This table collects the calculated band gap, density, density of states near the Fermi level and elastic constant C33 of 11 crystals of space group R-3m that contain sulfur. VASP serves for all calculations, which use PBEsol.

| crystal | band gap (eV) | density (g/cm³) | DOS within 0.2 eV of the Fermi level (states/eV per atom) | C33 (GPa) |
|---|---|---|---|---|
| Bi4S3 | 0.0 | 8.082 | 0.171 | 43.0 |
| Ga2TeS | 0.0 | 5.958 | 0.409 | 83.6 |
| Cd2TeS | 0.0 | 6.837 | 0.251 | 99.7 |
| LiTiS2 | 0.0 | 3.224 | 0.542 | 111.7 |
| Cd2SeS | 0.0 | 6.628 | 0.231 | 117.2 |
| Sc2GeS | 0.0 | 4.324 | 0.336 | 148.0 |
| Sc2AsS | 0.0 | 4.417 | 0.374 | 159.8 |
| Sc2Ni3S2 | 0.0 | 5.388 | 0.452 | 170.1 |
| Ni2SeS | 0.0 | 6.981 | 0.639 | 174.5 |
| Ti2Ni3S2 | 0.0 | 6.124 | 0.923 | 287.4 |
| Hf2Ni3S2 | 0.0 | 10.024 | 0.670 | 291.3 |

A higher density of states near the Fermi level mostly goes with a higher elastic constant C33 in this set. Compared with Cd2SeS, Ga2TeS has a higher density of states near the Fermi level (0.409 states/eV per atom against 0.231 states/eV per atom), yet a lower elastic constant C33 (83.6 GPa against 117.2 GPa), contrary to the trend. The elastic constant C33 ranges from 43.0 GPa for Bi4S3 to 291.3 GPa for Hf2Ni3S2.